The effective electron mass and transverse speed of sound of crystals of space group Cmcm

The following table gives calculated values for 14 crystals of space group Cmcm: the effective electron mass and transverse speed of sound, obtained with PBEsol in VASP 6.6.1.

```
crystal,electron mass (mₑ),transverse speed of sound (km/s)
Li4SiO4,0.6,4.77
ScVO4,1.1,3.69
VGaO4,2.9,3.61
CdSO4,0.4,2.52
AgAuS,0.1,1.19
BaSO4,0.5,2.10
K2AuAs,0.3,1.48
LiAgS,0.3,1.30
VZnO3,1.5,2.67
MgTeO4,0.4,2.69
MgHf2O5,0.5,3.01
CsAg2I3,0.3,1.01
CsKCl2,0.4,1.36
MgZnHF3,0.9,3.19
```

Crystals with a larger effective electron mass tend to have a higher transverse speed of sound as well, though not without exception. The trend does not hold for VZnO3 and Li4SiO4. Although VZnO3 has the larger effective electron mass, 1.5 mₑ compared with 0.6 mₑ, its transverse speed of sound of 2.67 km/s is lower than that of Li4SiO4, 4.77 km/s. Likewise, the tendency does not hold for BaSO4 and MgTeO4. BaSO4 has the larger effective electron mass of the two (0.5 mₑ, while MgTeO4 has 0.4 mₑ), and yet its transverse speed of sound (2.10 km/s) is lower than that of MgTeO4 (2.69 km/s).